**Point defects in crystals that contain tungsten: gap between filled and empty levels and defect formation energy**

The table lists the gap between filled and empty levels and defect formation energy of 6 point defects in crystals that contain tungsten. All values were calculated with rVV10 in VASP.

| crystal | crystal structure | defect | gap between filled and empty levels (eV) | defect formation energy (eV) |
|---|---|---|---|---|
| W4MoS10 | Cm | H interstitial, cell of 31 atoms | 0.00 | 1.8 |
| WMoTe2S2 | P-6m2 | H interstitial, cell of 25 atoms | 0.00 | 0.4 |
| WTeSe | Cm | W vacancy (next to 2 Se and 4 Te), cell of 23 atoms | 0.00 | 2.0 |
| WMo3Te8 | P-6m2 | Mo-on-Te antisite (site 4 of 4), cell of 36 atoms | 0.00 | 3.8 |
| W3MoS8 | P-6m2 | W vacancy (site 2 of 2), cell of 35 atoms | 0.06 | 5.2 |
| WMoTe4 | P-6m2 | Mo interstitial, cell of 25 atoms | 0.00 | 2.8 |

The highest defect formation energy belongs to the W vacancy in W3MoS8 (5.2 eV). The lowest defect formation energy belongs to the H interstitial in WMoTe2S2 (0.4 eV). As a rule of thumb, a higher defect formation energy comes with a larger gap between filled and empty levels in this table. Some crystals do not follow it.

Defect energies refer to neutral defects. Any atom added or removed comes from or goes to its pure element.